Crystals of space group P4/mmm: calculated elastic constant C13, mean nearest-neighbour distance, shear modulus and Poisson's ratio

For 12 crystals of space group P4/mmm we calculated the elastic constant C13, mean nearest-neighbour distance, shear modulus and Poisson's ratio with PBE, using VASP, and the results are collected in the table below.

```
crystal    C13 (GPa)  mean nearest-neighbour distance (Å)  shear modulus (GPa)  Poisson's ratio
HfTiC2           106                                 2.25               177.08            0.203
AlGeAsSe          17                                 2.71                48.02            0.220
CaLiMg2           20                                 3.13                17.04            0.223
TaCrC2           100                                 2.17               183.30            0.224
Ba2TaAlO6        100                                 2.15               103.79            0.225
Ca6SbPCl6         12                                 2.87                23.41            0.230
YInN2             94                                 2.41                98.67            0.231
GeSnSeS           13                                 2.87                32.45            0.253
Al3RhIr2         160                                 2.60               107.65            0.289
AlMo3            174                                 2.73                75.67            0.341
NbCu             128                                 2.76                52.99            0.353
In3Au             32                                 3.09                 5.56            0.430
```

Across the table, the shear modulus ranges from 5.56 GPa for In3Au to 183.30 GPa for TaCrC2. There is a general tendency for the mean nearest-neighbour distance to be smaller where the shear modulus is higher. HfTiC2 and Ba2TaAlO6 run against this tendency. Although the shear modulus of HfTiC2 is higher, 177.08 GPa as against 103.79 GPa, its mean nearest-neighbour distance (2.25 Å) is larger than that of Ba2TaAlO6 (2.15 Å).